### Electron affinity and ionisation energy for a set of sheets that contain antimony

This table summarizes electron affinity and ionisation energy of 15 sheets that contain antimony, as computed at the PBE0@PBE level with GPAW 26.7.0. Crystal structures were relaxed beforehand with PBE+D3(BJ).

| crystal | form | electron affinity (eV) | ionisation energy (eV) |
|---|---|---|---|
| BiSbTeSe2 | turned 180°, Se over Sb | 4.219 | 5.7 |
| Bi3SbTe6 | 2 layers | 3.996 | 5.3 |
| BiSbI6 | 2 layers | 3.481 | 6.9 |
| CdSbSe3 | single layer | 4.300 | 6.6 |
| BiSb3Te4Se2 | single layer | 3.869 | 5.5 |
| BiSbTe2S | 2 layers | 4.054 | 5.3 |
| BiSbTe3 | single layer | 3.788 | 5.6 |
| AgSbBr4 | 2 layers | 4.054 | 7.4 |
| SbAsTe2S | single layer | 3.588 | 5.3 |
| Sb2S3 | 2 layers | 3.628 | 6.0 |
| Sb2TeSe2 | 2 layers | 4.279 | 5.5 |
| Sb2Se3 | turned 180°, Se over Se | 4.434 | 5.6 |
| BiSbTe2Se | 3 layers | 4.235 | 5.2 |
| BiSbBr6 | 3 layers | 3.704 | 7.5 |
| Sb2Te3 | single layer | 3.544 | 5.4 |

Among all entries, Sb2Se3 has the largest electron affinity at 4.434 eV, while BiSbI6 has the smallest at 3.481 eV. Across these crystals, electron affinity does not follow ionisation energy in any evident way. The 6 crystals that contain selenium have a mean electron affinity of 4.223 eV, the others 3.760 eV.